### Sheets that contain sulfur: layer spacing, interlayer binding energy, electron affinity and minimum direct gap

The following 6 sheets that contain sulfur were calculated with PBE+D3(BJ) in VASP, and the table reports their layer spacing, interlayer binding energy, electron affinity and minimum direct gap.

| crystal | form | layer spacing (Å) | binding energy of the two layers (J/m²) | electron affinity (eV) | minimum direct gap (eV) |
|---|---|---|---|---|---|
| In2S3 | turned 180°, S over In | 8.8849 | 0.33 | 5.86 | 1.145 |
| ZrS2 | parallel, S over Zr | 5.8945 | 0.34 | 5.45 | 1.651 |
| SnS2 | parallel, S over a deeper S | 5.8163 | 0.31 | 5.20 | 1.733 |
| PtS2 | parallel, S over a deeper S | 4.7953 | 0.52 | 4.71 | 1.229 |
| MoS2 | parallel, S over S | 6.6711 | 0.33 | 4.11 | 1.774 |
| WS2 | turned 180°, S over a hollow | 6.1454 | 0.49 | 3.82 | 1.913 |

There is a general tendency for the minimum direct gap to decrease as the electron affinity increases, with some departures from it. The trend does not hold for ZrS2 and PtS2. Although the electron affinity of ZrS2 is larger (5.45 eV compared with 4.71 eV), its minimum direct gap of 1.651 eV is larger than the 1.229 eV of PtS2. Among the crystals listed, WS2 has the largest minimum direct gap, at 1.913 eV, while In2S3 has the smallest, at 1.145 eV.